This brief covers 10 crystals that contain platinum. Their Drude plasma energy and mean nearest-neighbour distance, as listed in the table, were calculated with r2SCAN in the unnamed code.

| crystal | structure | Drude plasma energy (eV) | mean nearest-neighbour distance (Å) |
|---|---|---|---|
| Ag2Pt | CdI2 type | 7.1 | 2.817 |
| NbPtMo2 | P4/mmm | 7.1 | 2.751 |
| Al2NiPt | P4/mmm | 7.1 | 2.537 |
| AuPt | R-3m | 7.1 | 2.825 |
| Pt3Ru | P4/mmm | 7.1 | 2.707 |
| Al2CuPt3 | P4/mmm | 6.8 | 2.612 |
| Ga3Pt2 | P-3m1 | 5.5 | 2.523 |
| Al3PtRu2 | Cmmm | 5.2 | 2.569 |
| ZrPtRuSi2 | I-4m2 | 5.0 | 2.482 |
| Cu3Pt2 | P-3m1 | 3.9 | 2.472 |

As a rule, though not without exception, the crystals with a higher Drude plasma energy also show a larger mean nearest-neighbour distance. The tendency does not hold for Al2NiPt compared with Al2CuPt3. Although the Drude plasma energy of Al2NiPt is higher, 7.1 eV as opposed to 6.8 eV, its mean nearest-neighbour distance of 2.537 Å is smaller than the 2.612 Å of Al2CuPt3.